Here are calculated values for 15 crystals that contain oxygen, covering density and mean nearest-neighbour distance, obtained with SevenNet-0 using SevenNet. The mean atomic mass given in the table is derived from the formula alone.

```
crystal,structure,mean atomic mass (u),density (g/cm³),mean nearest-neighbour distance (Å)
SrGeO3,cubic perovskite,41.65,6.02,2.0894
LiLaW2O8,I-4,53.46,6.36,1.9383
LaTaPb2O6,P4/mmm,83.03,8.44,2.2569
BaAl2SnO6,Imm2,40.60,5.87,2.0035
Y3NbO7,Cmcm,42.87,5.28,2.1126
Cs3TaNb2O9,Cmmm,60.63,7.00,2.2459
LiHf2SbO6,I-42m,58.17,7.39,2.1504
TaOsSb2O8,I-4,61.89,7.76,1.9640
Mg2ZrTiO6,R3,28.37,4.21,2.0106
NdIrO3,cubic perovskite,76.89,9.98,2.1655
ZnBeO2,I-42d,26.60,4.75,1.7557
NdGaO3,cubic perovskite,52.39,7.45,2.1008
AlGa2InO6,R3,37.72,6.02,1.9456
Y2TaNbO8,C2,48.30,6.31,1.9785
BeO,zinc blende,12.51,2.97,1.6556
```

The mean nearest-neighbour distance spans from 1.6556 Å for BeO up to 2.2569 Å for LaTaPb2O6. On the whole, a larger mean nearest-neighbour distance goes along with a higher mean atomic mass in this set. One pair that goes against the trend is Y3NbO7 and TaOsSb2O8. The mean nearest-neighbour distance is 2.1126 Å for Y3NbO7 and 1.9640 Å for TaOsSb2O8, while the mean atomic mass is 42.87 u and 61.89 u, so the mean atomic mass of Y3NbO7 is lower despite its larger mean nearest-neighbour distance.